I calculated the maximum atomic spin moment and maximum gap near the Fermi level of 16 point defects in crystals that contain silver with HSE06, using the unnamed plane-wave code, and the values are collected in the table below.

| crystal | crystal structure | defect | max. spin moment of an atom (μB) | max. gap near the Fermi level (eV) |
|---|---|---|---|---|
| InAgSe2O8 | C2/m | F-doped, cell of 48 atoms | 0.45 | 1.6 |
| Mg2AlAgS4 | I-42m | Na-doped, cell of 40 atoms | 0.07 | 3.2 |
| AgGaS2 | I-42d | Pb-doped, cell of 64 atoms | 0.14 | 0.7 |
| AlAgTe2 | I-42d | As-doped, cell of 32 atoms | 0.30 | 1.5 |
| ZnAg2I4 | Pmn2_1 | Ga-doped, cell of 28 atoms | 0.29 | 1.4 |
| GaFe2AgTe4 | I-42m | Rh-doped, cell of 32 atoms | 3.60 | 1.2 |
| In4CuAg3Te8 | P-4 | Zr-doped, cell of 32 atoms | 0.64 | 0.6 |
| GaAgSe2 | I-42d | P-doped, cell of 32 atoms | 0.33 | 0.7 |
| Ag2SO3 | P2_1/c | Sb-doped, cell of 48 atoms | 0.27 | 2.4 |
| InAg2BSe4 | I-4 | Ti-doped, cell of 32 atoms | 0.89 | 1.6 |
| ZnAg2GeSe4 | I-4 | As-doped, cell of 32 atoms | 0.31 | 0.7 |
| CsAgC2 | P4_2/mmc | H interstitial, cell of 33 atoms | 0.22 | 2.3 |
| SrAgBiSe3 | P2_1/m | Sn-doped, cell of 24 atoms | 0.20 | 0.7 |
| ScV2AgO7 | C2 | Mo-doped, cell of 33 atoms | 0.49 | 1.9 |
| ZnAg2SiTe4 | I-4 | 20% Sb | 0.12 | 0.5 |
| ZnAg2SiO4 | Pc | Au-doped, cell of 32 atoms | 0.33 | 1.2 |

As far as I can tell, knowing the maximum atomic spin moment of a crystal in this set tells you little about its maximum gap near the Fermi level. I get the largest maximum gap near the Fermi level for Na-doped Mg2AlAgS4 (3.2 eV) and the smallest maximum gap near the Fermi level for ZnAg2SiTe4 with 20% Sb (0.5 eV).